The table below gives the density, effective hole mass and minimum direct gap of 14 crystals that contain indium, as calculated with PBE in Quantum ESPRESSO 7.5.

| crystal | structure | density (g/cm³) | hole mass (mₑ) | minimum direct gap (eV) |
|---|---|---|---|---|
| GaIn5P6 | P3m1 | 4.510 | 0.122 | 0.4 |
| InP | wurtzite | 4.589 | 0.125 | 0.5 |
| GaIn3P4 | P-43m | 4.470 | 0.124 | 0.6 |
| Sc3InN4 | P2_1/m | 5.349 | 0.570 | 1.0 |
| Y6GaInN8 | C2/m | 6.199 | 0.643 | 1.0 |
| Sc8AlInN10 | P-1 | 4.689 | 0.480 | 1.1 |
| Sc2In3N5 | R-3m | 6.751 | 0.428 | 1.4 |
| Sc2Ga2InN5 | R-3m | 6.205 | 0.693 | 1.5 |
| ScAlInN3 | P-3m1 | 5.762 | 0.662 | 1.5 |
| ScInN2 | Pmmn | 6.373 | 0.582 | 1.9 |
| Al4InP5 | R3m | 2.866 | 0.368 | 1.9 |
| Ga3In3WO12 | R3 | 6.918 | 4.394 | 2.2 |
| In2SiO5 | Pnma | 5.078 | 3.808 | 2.2 |
| YAl2InO6 | R32 | 5.692 | 0.759 | 2.2 |

A tendency can be seen for the effective hole mass to be larger where the minimum direct gap is larger. This does not hold for Al4InP5 and Y6GaInN8. The minimum direct gap of Al4InP5 is larger (1.9 eV against 1.0 eV), but its effective hole mass is smaller, at 0.368 mₑ against 0.643 mₑ. The 3 crystals that contain oxygen have a mean minimum direct gap of 2.2 eV, and the others one of 1.2 eV.